Crystals of space group P31m: band gap and lattice parameter c

The band gap and lattice parameter c of 12 crystals of space group P31m were computed at the r2SCAN+rVV10 level with the unnamed code. The table below collects the results. Mean atomic masses were taken from the formulas and did not come from the calculations.

| crystal | band gap (eV) | mean atomic mass (u) | c (Å) |
|---|---|---|---|
| Al2Ga3InN6 | 2.566 | 38.50 | 5.18 |
| MgCd3Cu2O6 | 0.000 | 48.72 | 5.47 |
| MgCd3Co2O6 | 0.000 | 47.95 | 5.61 |
| MgZn2Cd3O6 | 0.715 | 49.02 | 5.62 |
| SiGe2Pb3C6 | 0.641 | 72.25 | 5.72 |
| Ge2SnSe3S3 | 0.604 | 66.34 | 6.08 |
| Ga6As5N | 0.162 | 67.25 | 6.32 |
| Mg2Zn3CdSe3S3 | 1.942 | 57.52 | 6.63 |
| MgZn3Cd2Se3S3 | 1.538 | 64.86 | 6.70 |
| Si2GeSn | 0.429 | 61.88 | 6.71 |
| Zn3Hg3TeSe3S2 | 0.525 | 102.21 | 6.86 |
| In6SbAs2P3 | 0.306 | 87.79 | 7.03 |

The 3 crystals that contain oxygen had a mean band gap of 0.238 eV, the others one of 0.968 eV. Comparing mean atomic mass with band gap for these crystals gave no clear tendency in either direction.